The table lists density and Fermi velocity for 15 crystals that contain gold, calculated with PW91 in GPAW 26.7.0.

| crystal | structure | density (g/cm³) | mean Fermi velocity (×10⁵ m/s) |
|---|---|---|---|
| FeNiAuPt | Pmmm | 14.6 | 2.683 |
| TiAu | CsCl type | 11.6 | 2.726 |
| InAuTe2 | R3m | 6.8 | 3.980 |
| GaAuAsP | P3m1 | 6.8 | 5.335 |
| CuAuSnBi | P3m1 | 10.6 | 7.960 |
| Zn2NiAu | Heusler | 11.3 | 8.118 |
| InAuPdSb | P3m1 | 10.2 | 8.243 |
| AuPdSnSb | P3m1 | 10.1 | 8.489 |
| InAgAuSb | P3m1 | 9.5 | 9.113 |
| InCuAuSb | P3m1 | 9.6 | 9.638 |
| Li2AuSn | F-43m | 7.8 | 10.292 |
| AlAu2Sn | P-6m2 | 10.5 | 10.480 |
| Al2Au | antifluorite | 7.5 | 10.897 |
| LiAu | CsCl type | 11.0 | 11.164 |
| MgAu | CsCl type | 10.2 | 13.383 |

Similar density, different Fermi velocity: AuPdSnSb (10.1 g/cm³, 8.489 ×10⁵ m/s) and MgAu (10.2 g/cm³, 13.383 ×10⁵ m/s). Sorting by density gives no clear pattern in Fermi velocity.